I calculated the mean nearest-neighbour distance and density of 16 crystals that contain phosphorus with MACE-MPA-0 in MACE, and the table below lists the results. Unlike the other columns, the mean atomic mass needs no calculation, since the formula fixes it.

| crystal | mean nearest-neighbour distance (Å) | density (g/cm³) | mean atomic mass (u) |
|---|---|---|---|
| Y4P2Se3 (P-6m2) | 2.8274 | 4.4 | 72.72 |
| B4PN3 (Cm) | 1.6341 | 3.2 | 14.53 |
| Pr3BePSe4 (P-43m) | 2.5379 | 5.1 | 86.51 |
| Al6AsP5 (Cm) | 2.3221 | 2.5 | 32.64 |
| Al4Ga2As5P (Cm) | 2.4504 | 3.9 | 54.41 |
| NiP (NiAs type) | 2.3375 | 5.9 | 44.83 |
| GaInAsP (P222_1) | 2.4861 | 4.8 | 72.61 |
| GaIn2As2P (Imm2) | 2.5126 | 5.0 | 80.03 |
| Fe6Ni2AsP3 (Pm) | 2.2297 | 7.6 | 51.69 |
| LiPt4Bi2P (P4/mmm) | 2.6076 | 10.3 | 154.52 |
| CdNi3P (Pm-3m) | 2.2699 | 7.2 | 63.89 |
| Al3SbPN (P3m1) | 2.1867 | 3.6 | 41.28 |
| AlB3P2N2 (R3m) | 1.7847 | 3.1 | 18.67 |
| BiPO4 (Cmmm) | 1.8268 | 7.0 | 50.66 |
| Ga2In3As2P3 (R3m) | 2.5350 | 4.7 | 72.67 |
| WP (NiAs type) | 2.4469 | 12.5 | 107.41 |

I see the mean nearest-neighbour distance and the mean atomic mass rising together in most cases: a crystal with a larger mean nearest-neighbour distance usually has a higher mean atomic mass. Compare Ga2In3As2P3 with WP: the first has the larger mean nearest-neighbour distance (2.5350 Å against 2.4469 Å) and still the lower mean atomic mass (72.67 u against 107.41 u).